Using VASP with PBEsol, we calculated the minimum direct gap, transverse speed of sound, elastic constant C11 and shear modulus for 11 crystals that contain bismuth. The table shows what came out.

```
crystal,structure,minimum direct gap (eV),transverse speed of sound (km/s),C11 (GPa),shear modulus (GPa)
Rb2NbBiO6,Fm-3m,0.2,3.857,316.3,100.68
RbMgBi,P4/nmm,0.4,1.587,47.0,12.66
CsMgBi,P4/nmm,0.6,1.429,42.2,11.06
B6Bi,R-3m,1.1,4.474,346.4,122.34
NaBiSe2,R-3m,1.2,1.902,78.2,22.19
LuBi2ClO4,P4/mmm,1.4,2.169,181.3,42.08
KBiS2,R-3m,1.7,2.246,81.1,24.57
BaBiAsO6,P312,1.8,2.489,188.9,38.27
Cs2AgBiBr6,Fm-3m,2.2,1.380,46.0,9.59
GaBiTeO6,P312,2.3,2.996,263.7,64.56
Ca2ScBiO6,R-3,2.5,3.505,253.7,66.53
```

Ca2ScBiO6 has the largest minimum direct gap here, 2.5 eV, while Rb2NbBiO6 has the smallest minimum direct gap, 0.2 eV. For these crystals, the minimum direct gap and the elastic constant C11 seem to vary independently of each other.